Crystals of four elements: calculated effective electron mass, mean nearest-neighbour distance and minimum direct gap

The table below lists the calculated effective electron mass, mean nearest-neighbour distance and minimum direct gap of 11 crystals of four elements. All values were obtained with PBEsol in VASP 6.6.1.

| crystal | electron mass (mₑ) | mean nearest-neighbour distance (Å) | minimum direct gap (eV) |
|---|---|---|---|
| Al4Ga2Sb3As3 (Cm) | 0.070 | 2.5068 | 0.332 |
| Al3In2As3P2 (Imm2) | 0.100 | 2.4579 | 1.204 |
| MgZnCd2S4 (Pm) | 0.170 | 2.4069 | 1.640 |
| GaInBN3 (Imm2) | 0.181 | 1.8337 | 1.050 |
| YScInN3 (I4mm) | 0.274 | 2.2570 | 0.574 |
| LaAlSi2O7 (C2) | 0.491 | 1.7171 | 4.707 |
| Li2La2Ti3O10 (I4/mmm) | 0.582 | 1.9757 | 2.202 |
| CsRb5Au2Ge8 (Pmm2) | 0.651 | 2.8917 | 0.983 |
| Mg2TiSnO6 (R3) | 0.792 | 1.9739 | 3.183 |
| Ca3Nb4Pb3S16 (C2/m) | 0.823 | 2.3795 | 1.481 |
| TaNbZnO6 (P4_2nm) | 1.041 | 1.9914 | 2.503 |

Of all the entries, CsRb5Au2Ge8 reaches the largest mean nearest-neighbour distance, 2.8917 Å, whereas LaAlSi2O7 shows the smallest, 1.7171 Å. As a rule, though not without exceptions, a larger mean nearest-neighbour distance goes along with a smaller minimum direct gap in this set. Compare Al3In2As3P2 with YScInN3. The mean nearest-neighbour distance is larger for Al3In2As3P2 (2.4579 Å against 2.2570 Å), but the minimum direct gap of Al3In2As3P2 is larger (1.204 eV against 0.574 eV).